### Data brief: minimum direct gap and mean nearest-neighbour distance of crystals that contain germanium

The table lists the minimum direct gap and mean nearest-neighbour distance of 8 crystals that contain germanium, calculated with PBE+U in VASP. Unlike the other columns, the mean atomic mass comes from the formula alone.

| crystal | structure | mean atomic mass (u) | minimum direct gap (eV) | mean nearest-neighbour distance (Å) |
|---|---|---|---|---|
| Zr2GeO6 | C222 | 39.01 | 4.54 | 1.8605 |
| Si2GeO6 | C222 | 24.98 | 4.32 | 1.6399 |
| Ti2GeO6 | C222 | 29.37 | 3.83 | 1.8093 |
| SiGeO4 | F-43m | 27.45 | 3.79 | 1.6388 |
| Si2GeSnO8 | P-4m2 | 31.29 | 3.16 | 1.6541 |
| GeCO4 | F-43m | 24.77 | 2.76 | 1.4391 |
| MgGeP2 | I-42d | 39.72 | 1.54 | 2.4102 |
| CdGeP2 | I-42d | 61.75 | 0.60 | 2.4237 |

The mean nearest-neighbour distance of CdGeP2 is the largest in the table, at 2.4237 Å, and that of GeCO4 the smallest, at 1.4391 Å. The mean nearest-neighbour distance and the mean atomic mass broadly move together: crystals with a larger mean nearest-neighbour distance generally have a higher mean atomic mass. Compare Si2GeO6 with SiGeO4: the mean nearest-neighbour distance is 1.6399 Å against 1.6388 Å, so larger for Si2GeO6, while the mean atomic mass of Si2GeO6 is lower, 24.98 u against 27.45 u. Compare MgGeP2 and CdGeP2: close in mean nearest-neighbour distance (2.4102 Å, 2.4237 Å), they are well apart in mean atomic mass (39.72 u, 61.75 u).